### Tabulated minimum direct gaps for crystals of three elements

For 11 crystals of three elements, the minimum direct gaps were computed with CP2K using PBEsol. The values are collected in the table below. Relaxation of the crystal structures had been carried out with PBE before the present calculations. The mean atomic mass is not a calculated result. It follows directly from the chemical formula.

| crystal | mean atomic mass (u) | minimum direct gap (eV) |
|---|---|---|
| SiC5N8 (I-4) | 14 | 1.14 |
| LuNbO4 (P-4m2) | 55 | 1.85 |
| LaClO (P4/nmm) | 63 | 4.43 |
| Zr3HfO8 (P-42m) | 48 | 4.26 |
| BaTiO3 (P4mm) | 47 | 2.33 |
| Hf3SnO8 (I-42m) | 65 | 3.71 |
| HfSi2N4 (Cc) | 42 | 1.97 |
| TiGe3O8 (Pmmm) | 33 | 1.09 |
| PbZrO3 (Amm2) | 69 | 2.76 |
| ZrSi4C5 (R3m) | 26 | 0.70 |
| HfPbO3 (Pnma) | 87 | 2.59 |

Broadly speaking, mean atomic mass and minimum direct gap move together: the crystals whose mean atomic mass is higher mostly show a larger minimum direct gap. A comparison of HfPbO3 with LaClO runs the other way. With 87 u against 63 u, the mean atomic mass of HfPbO3 is higher, while its minimum direct gap, 2.59 eV against 4.43 eV, is smaller. A further exception is provided by LuNbO4 and BaTiO3. Although LuNbO4 has the higher mean atomic mass (55 u against 47 u), its minimum direct gap is smaller than that of BaTiO3 (1.85 eV against 2.33 eV).